The table below holds calculated values of band gap and ionisation energy for 9 films with (010) faces that contain tin. All of them come from LDA runs in CP2K 2026.2.

```json
[
  {"crystal": "Si2Ge3Sn(010)", "crystal structure": "Imm2", "film": "12.0 Å, H-capped", "band gap (eV)": 0.6, "ionisation energy (eV)": 4.0},
  {"crystal": "SnPb2S3(010)", "crystal structure": "Immm", "film": "8.8 Å", "band gap (eV)": 0.5, "ionisation energy (eV)": 4.3},
  {"crystal": "Sn3Te2Se(010)", "crystal structure": "C2/m", "film": "13.1 Å", "band gap (eV)": 0.4, "ionisation energy (eV)": 4.7},
  {"crystal": "SnPb4Se5(010)", "crystal structure": "R-3m", "film": "8.6 Å", "band gap (eV)": 0.7, "ionisation energy (eV)": 4.7},
  {"crystal": "GeSnS2(010)", "crystal structure": "Cm", "film": "7.8 Å", "band gap (eV)": 0.7, "ionisation energy (eV)": 4.8},
  {"crystal": "SnS(010)", "crystal structure": "Pnma", "film": "6.0 Å", "band gap (eV)": 0.7, "ionisation energy (eV)": 5.2},
  {"crystal": "Ge2SnN4(010)", "crystal structure": "P2_1/m", "film": "6.4 Å", "band gap (eV)": 0.7, "ionisation energy (eV)": 6.2},
  {"crystal": "TiSnO4(010)", "crystal structure": "Cmmm", "film": "10.0 Å", "band gap (eV)": 1.6, "ionisation energy (eV)": 7.5},
  {"crystal": "SnSiO4(010)", "crystal structure": "Cmmm", "film": "16.1 Å", "band gap (eV)": 1.7, "ionisation energy (eV)": 7.6}
]
```

The ionisation energy peaks at 7.6 eV for SnSiO4(010) and bottoms out at 4.0 eV for Si2Ge3Sn(010). In most pairs of crystals, the one with the larger band gap also has the higher ionisation energy. Compare Si2Ge3Sn(010) with Sn3Te2Se(010): Si2Ge3Sn(010) has the larger band gap (0.6 eV versus 0.4 eV) but the lower ionisation energy (4.0 eV versus 4.7 eV).